# Calculated change in volume per atom, gap between filled and empty levels and distance to the site's neighbours for zirconium-doped crystals that contain sulfur

We start from 6 zirconium-doped crystals that contain sulfur. For each of them the table gives the change in volume per atom, gap between filled and empty levels and distance to the site's neighbours, calculated at the rev-vdW-DF2 level with VASP.

\begin{tabular}{lrrrrr}
\hline
crystal & crystal structure & defect & change in volume (\%) & gap between filled and empty levels (eV) & mean distance to neighbours (Å) \\
\hline
Hf2Se3S & P3m1 & Zr-doped, cell of 24 atoms & 0.122 & 0.3 & 2.69 \\
HfSnS4 & P3m1 & Zr-doped, cell of 24 atoms & 0.241 & 1.0 & 2.57 \\
AgBiSCl2 & Cmcm & Zr-doped, cell of 30 atoms & -1.668 & 0.0 & 2.71 \\
TiS3 & P2\_1/m & Zr-doped, cell of 32 atoms & 1.734 & 0.4 & 2.62 \\
TiSn2S6 & P-3m1 & Zr-doped, cell of 36 atoms & -0.112 & 0.3 & 2.57 \\
Hf3SeS5 & P3m1 & Zr-doped, cell of 36 atoms & 0.104 & 0.4 & 2.62 \\
\hline
\end{tabular}

In most cases, the crystal with the larger gap between filled and empty levels also has the larger change in volume per atom. A counterexample is found in Zr-doped HfSnS4 and Zr-doped TiS3: 1.0 eV against 0.4 eV in gap between filled and empty levels, so Zr-doped HfSnS4 has the larger gap between filled and empty levels, but 0.241 % against 1.734 % in change in volume per atom, so its change in volume per atom is smaller. No crystal in the table exceeds Zr-doped HfSnS4 in gap between filled and empty levels (1.0 eV), and none falls below Zr-doped AgBiSCl2 (0.0 eV).